# Computed density of states near the Fermi level, net spin moment per atom and degree of spin polarisation near the Fermi level for a set of crystals that contain cobalt

For 8 crystals that contain cobalt, the density of states near the Fermi level, net spin moment per atom and degree of spin polarisation near the Fermi level were calculated with PBE, using VASP. The results are gathered in the table below. These calculations start from structures that had been relaxed with PBEsol, not with the method used for the values themselves.

| crystal | structure | DOS within 0.2 eV of the Fermi level (states/eV per atom) | net moment per atom (μB) | degree of spin polarisation (%) |
|---|---|---|---|---|
| Fe4Co3Ni | P4/mmm | 1.0 | 2.1 | 71.3 |
| AlCoNi6 | P4/mmm | 1.1 | 0.6 | 60.8 |
| CoPtB | Fmmm | 1.0 | 0.4 | 52.8 |
| CoPdB | Fmmm | 0.8 | 0.3 | 45.8 |
| AlCo | C2/m | 1.0 | 0.2 | 33.6 |
| SrCo2As2 | I4/mmm | 0.7 | 0.2 | 29.0 |
| CoNi2Mo | F-43m | 1.1 | 0.2 | 23.9 |
| CoNiB | Fmmm | 0.8 | 0.2 | 19.6 |

If we compare the net spin moment per atom with the degree of spin polarisation near the Fermi level, we see a general tendency for a larger net spin moment per atom to come with a higher degree of spin polarisation near the Fermi level. The series CoNiB 0.2 μB, CoPdB 0.3 μB, CoPtB 0.4 μB differs in a single element, taken further down the same group each time. Along it the net spin moment per atom grows at every step.